# Sheets that contain indium: calculated effective electron mass and effective hole mass

Calculated values of the effective electron mass and effective hole mass are reported here for 6 sheets that contain indium. All calculations were carried out in GPAW at the GLLB-SC level. All calculations were performed on structures previously relaxed with PBE+D3(BJ).

```json
[
  {"crystal": "GaInSe2", "form": "2 layers", "electron mass (mₑ)": 0.168, "hole mass (mₑ)": 3.04},
  {"crystal": "InSe", "form": "2 layers", "electron mass (mₑ)": 0.178, "hole mass (mₑ)": 2.35},
  {"crystal": "In2SeS", "form": "4 layers", "electron mass (mₑ)": 0.196, "hole mass (mₑ)": 2.20},
  {"crystal": "GaInTeSe", "form": "2 layers", "electron mass (mₑ)": 0.197, "hole mass (mₑ)": 1.70},
  {"crystal": "YInSe2S", "form": "3 layers", "electron mass (mₑ)": 0.507, "hole mass (mₑ)": 0.70},
  {"crystal": "InBiSe3", "form": "3 layers", "electron mass (mₑ)": 0.380, "hole mass (mₑ)": 0.64}
]
```

The largest effective hole mass in the table is found for GaInSe2 (3.04 mₑ), the smallest for InBiSe3 (0.64 mₑ). A tendency is seen for the effective hole mass to fall as the effective electron mass rises: a larger effective electron mass mostly goes with a smaller effective hole mass. One exception is given by YInSe2S, whose effective electron mass (0.507 mₑ) is larger than that of InBiSe3 (0.380 mₑ) while its effective hole mass (0.70 mₑ) is larger than that of InBiSe3 (0.64 mₑ).